## Calculated density of states near the Fermi level and distance to the site's neighbours of point defects in crystals that contain tin

We calculated the density of states near the Fermi level and distance to the site's neighbours of 15 point defects in crystals that contain tin with PBE, using VASP, and collect the results here.

| crystal | crystal structure | defect | DOS within 0.4 eV of the Fermi level (states/eV per atom) | mean distance to neighbours (Å) |
|---|---|---|---|---|
| Si5Ge3SnC3 | P3m1 | 20% Al | 0.2 | 1.989 |
| Ni3Sn2S2 | R-3m | 25% P | 0.5 | 2.191 |
| Ti2SnC | P6_3/mmc | 25% Ta | 0.5 | 2.207 |
| Zr2SnC | P6_3/mmc | 6.25% Sc | 0.4 | 2.323 |
| CoCu2AuSn4 | P3m1 | 25% In | 0.6 | 2.711 |
| ScCoSn | Fmmm | 12.5% Ni | 1.0 | 2.725 |
| LiPd2Sn | Heusler | Pt-doped, cell of 32 atoms | 0.4 | 2.742 |
| LiAg2Sn | Heusler | Pt-doped, cell of 32 atoms | 0.3 | 2.802 |
| SnAs | rock salt | P-doped, cell of 32 atoms | 0.4 | 2.842 |
| CuAg2Sn | Pmm2 | 12.5% Au | 0.3 | 2.955 |
| Au5Sn | R32 | 5% Pd | 0.3 | 2.956 |
| Sn | I4_1/amd | 3.12% Al | 0.5 | 2.971 |
| Mg6HgSn | P4/mmm | As-doped, cell of 32 atoms | 0.4 | 3.131 |
| La3Sn7 | Cmmm | 7.14% In | 0.6 | 3.365 |
| La3Sn | Cu3Au type | Al-doped, cell of 32 atoms | 1.2 | 3.544 |

In this table, Al-doped La3Sn has the largest distance to the site's neighbours, at 3.544 Å, and Si5Ge3SnC3 with 20% Al the smallest, at 1.989 Å. The distance to the site's neighbours and the density of states near the Fermi level do not show any clear connection across these crystals.

The mean distance to the site's neighbours is 2.173 Å for the 3 crystals that contain carbon and 2.911 Å for all others. The distance to the site's neighbours of ScCoSn with 12.5% Ni (2.725 Å) is close to that of Pt-doped LiPd2Sn (2.742 Å), yet their density of states near the Fermi level differs clearly, at 1.0 states/eV per atom and 0.4 states/eV per atom.